Calculated elastic constant C44, density, bulk modulus and lattice parameter a for crystals of the Cu3Au type that contain zinc

For 6 crystals of the Cu3Au type that contain zinc, the elastic constant C44, density, bulk modulus and lattice parameter a were calculated with r2SCAN using the unnamed plane-wave code, and the results are collected below.

\begin{tabular}{lrrrr}
\hline
crystal & C44 (GPa) & density (g/cm³) & bulk modulus (GPa) & a (Å) \\
\hline
Ti3Zn & 62 & 5.4 & 115.95 & 4.00 \\
TiZn3 & 85 & 6.9 & 112.93 & 3.88 \\
NbZn3 & 99 & 8.1 & 136.57 & 3.90 \\
Zn3Mo & 104 & 8.7 & 153.68 & 3.83 \\
Zn3Au & 25 & 11.0 & 115.53 & 3.90 \\
ZnPt3 & 100 & 18.3 & 235.19 & 3.90 \\
\hline
\end{tabular}

In general, where the elastic constant C44 is higher, the bulk modulus is higher too, with some exceptions. TiZn3 and Ti3Zn go against this: TiZn3 has an elastic constant C44 of 85 GPa and Ti3Zn one of 62 GPa, but the bulk modulus is 112.93 GPa for TiZn3 and 115.95 GPa for Ti3Zn, so that of TiZn3 is lower. ZnPt3 has the highest bulk modulus in the table, at 235.19 GPa, and TiZn3 the lowest, at 112.93 GPa.